Calculated longitudinal speed of sound, lattice parameter a, Debye temperature and maximum zone-centre phonon frequency without LO shift of crystals of the NiAs type

This table holds calculated values of the longitudinal speed of sound, lattice parameter a, Debye temperature and maximum zone-centre phonon frequency without LO shift for 10 crystals of the NiAs type. All calculations used r2SCAN and were run in VASP.

| crystal | longitudinal speed of sound (km/s) | a (Å) | elastic Debye temperature (K) | max. phonon at Γ, no LO shift (cm⁻¹) |
|---|---|---|---|---|
| MoP | 7.7 | 3.231 | 629.1 | 459 |
| TiAs | 6.2 | 3.674 | 454.9 | 271 |
| PbS | 3.6 | 4.112 | 217.1 | 241 |
| NbSe | 5.8 | 3.427 | 405.9 | 234 |
| ZrSe | 5.6 | 3.528 | 391.1 | 219 |
| NiSe | 4.6 | 3.653 | 238.7 | 212 |
| PtSb | 3.8 | 4.175 | 200.3 | 179 |
| PdTe | 3.8 | 4.184 | 177.3 | 166 |
| PtPb | 3.2 | 4.333 | 180.0 | 162 |
| AuSn | 3.2 | 4.350 | 166.2 | 157 |

The Debye temperature ranges from 166.2 K for AuSn to 629.1 K for MoP. The longitudinal speed of sound and the Debye temperature broadly follow each other in this table: where one is higher, the other is mostly higher. Against the tendency, the Debye temperature of PdTe is lower than that of PbS (177.3 K against 217.1 K), even though PdTe has the higher longitudinal speed of sound (3.8 km/s against 3.6 km/s).